We use the unnamed code with PBEsol to calculate the elastic constant C12 and volume per atom of 13 crystals of space group P-42m. The table shows the results.

| crystal | C12 (GPa) | volume per atom (Å³) |
|---|---|---|
| CaAl2Te4 | 33.86 | 35.8 |
| Al2CdTe4 | 34.74 | 31.6 |
| Al2HgTe4 | 34.70 | 31.6 |
| ZnAl2Te4 | 32.74 | 29.7 |
| LiTaCu2Te4 | 15.99 | 27.6 |
| LiTaCu2Se4 | 13.39 | 24.1 |
| Ga4SbAs2P | 46.73 | 23.4 |
| LiTaCu2S4 | 12.69 | 22.2 |
| Si14GeSn | 58.69 | 20.9 |
| Si14SnC | 67.91 | 19.2 |
| YAl2InN4 | 130.61 | 13.3 |
| Sc2Ga5InN8 | 139.70 | 12.5 |
| ScAl2InN4 | 140.23 | 12.5 |

The volume per atom climbs steadily through the series LiTaCu2S4 22.2 Å³, LiTaCu2Se4 24.1 Å³, LiTaCu2Te4 27.6 Å³, in which one element moves down its group. Most crystals follow one pattern here: the higher the elastic constant C12, the smaller the volume per atom. Compared with LiTaCu2S4, Al2CdTe4 goes against the trend. It has a higher elastic constant C12, 34.74 GPa instead of 12.69 GPa, and still its volume per atom of 31.6 Å³ is larger than the 22.2 Å³ of LiTaCu2S4. We find a further exception in Al2HgTe4 and LiTaCu2Se4. Although Al2HgTe4 has the higher elastic constant C12 (34.70 GPa for Al2HgTe4, 13.39 GPa for LiTaCu2Se4), its volume per atom of 31.6 Å³ is larger than the 24.1 Å³ of LiTaCu2Se4.